## Crystals of space group Imma: Fermi velocity and lattice parameter b

Below are 7 crystals of space group Imma, each with its Fermi velocity and lattice parameter b as calculated with r2SCAN in VASP.

| crystal | mean Fermi velocity (×10⁵ m/s) | b (Å) |
|---|---|---|
| Sn | 13.2 | 5.90 |
| WMo | 7.5 | 4.48 |
| TaRu | 4.6 | 4.39 |
| InCu | 10.8 | 4.39 |
| TiRu | 4.1 | 4.20 |
| VRu | 3.8 | 4.20 |
| MnRu | 3.6 | 4.20 |

Crystals with a larger lattice parameter b mostly have a higher Fermi velocity too. InCu and WMo are one counterexample. The lattice parameter b of WMo (4.48 Å) is larger than that of InCu (4.39 Å), but the Fermi velocity of WMo (7.5 ×10⁵ m/s) is lower than that of InCu (10.8 ×10⁵ m/s). The Fermi velocity ranges from 3.6 ×10⁵ m/s for MnRu up to 13.2 ×10⁵ m/s for Sn.